## Crystals of space group P4/mmm and their computed elastic constant C12, transverse speed of sound and shear modulus

The values of elastic constant C12, transverse speed of sound and shear modulus below were calculated, not measured. They cover 7 crystals of space group P4/mmm and were obtained with CHGNet 0.3.0 in the chgnet package.

| crystal | C12 (GPa) | transverse speed of sound (km/s) | shear modulus (GPa) |
|---|---|---|---|
| Ba2VNiO6 | 109.83 | 2.9 | 51 |
| Sr2ZrMnO6 | 70.25 | 3.5 | 65 |
| Ca2VGeO6 | 158.89 | 3.9 | 69 |
| Sr2HfMnO6 | 74.22 | 3.3 | 70 |
| Sr2TiMnO6 | 95.10 | 3.8 | 73 |
| Ca2TiGeO6 | 123.78 | 4.7 | 97 |
| MoTe2O9 | 15.47 | 4.5 | 97 |

Sorting by the transverse speed of sound roughly sorts the crystals by the shear modulus as well, in the same direction. Sr2ZrMnO6 and Sr2HfMnO6 go against the tendency. The transverse speed of sound is higher for Sr2ZrMnO6, at 3.5 km/s against 3.3 km/s. Its shear modulus is still lower, at 65 GPa against 70 GPa. In the series Sr2TiMnO6 73 GPa, Sr2ZrMnO6 65 GPa, Sr2HfMnO6 70 GPa, one element moves down a group. The shear modulus does not change in one direction throughout.